This table collects calculated elastic constant C12, elastic constant C44 and formation energy for 10 crystals of space group P-3m1, obtained with MACE-MPA-0 in MACE 0.3.16.

\begin{tabular}{lrrr}
\hline
crystal & C12 (GPa) & C44 (GPa) & formation energy (eV/atom) \\
\hline
Ta3Cu2 & 202 & 30 & 0.448 \\
TiTa2SiC2 & 125 & 37 & -0.588 \\
YGa2N3 & 119 & 54 & -0.489 \\
VWAs2 & 106 & 182 & -0.164 \\
Al3Co2 & 88 & 78 & -0.460 \\
Ti4Al2PC & 84 & 104 & -0.679 \\
GaIn3Cu4O8 & 76 & 19 & -1.293 \\
CdCu2SnO4 & 58 & 12 & -0.964 \\
CsAu3Se2 & 8 & 5 & -0.489 \\
CsNaI2 & 7 & 6 & -1.498 \\
\hline
\end{tabular}

Ta3Cu2 has the highest formation energy in the set, 0.448 eV/atom, while CsNaI2 has the lowest formation energy, -1.498 eV/atom. A higher elastic constant C12 mostly goes with a higher formation energy in this table. Compared with Al3Co2, TiTa2SiC2 goes against the tendency. Its elastic constant C12 is higher (125 GPa against 88 GPa), but its formation energy is lower (-0.588 eV/atom against -0.460 eV/atom).